For 8 crystals that contain manganese we computed the volume per atom, formation energy, net spin moment per atom and density with PBEsol in GPAW, and the results are collected in the table.

```
crystal,structure,volume per atom (Å³),formation energy (eV/atom),net moment per atom (μB),density (g/cm³)
Rb2MnF4,I4/mmm,17.6,-2.54,0.00,4.078
CaMnAsF,P4/nmm,16.3,-1.84,0.00,4.811
MnFeRuBiO6,R3,11.3,-1.14,0.80,7.595
NbMnAs2,P-3m1,15.8,-0.45,0.53,7.820
MnIn2FeCu4,R-3m,14.0,0.13,0.82,8.837
MnRu2Si,Heusler,12.6,-0.44,0.75,9.426
MnFe2PtB2,Cmm2,9.8,-0.19,0.85,10.870
MnFe2Pd5Pt2,P4mm,14.1,-0.06,1.17,12.823
```

Crystals with a larger net spin moment per atom tend to have a higher density as well, though this is not a strict rule. Compare MnFeRuBiO6 with NbMnAs2. Although MnFeRuBiO6 has a larger net spin moment per atom (0.80 μB versus 0.53 μB), its density is lower (7.595 g/cm³ versus 7.820 g/cm³). If we split the table into the 4 crystals that contain iron and the rest, the mean net spin moment per atom comes out at 0.91 μB and 0.32 μB respectively.

Not all of these crystals need be possible to make. Calculations like these cannot settle that, and some of the structures exist only on paper.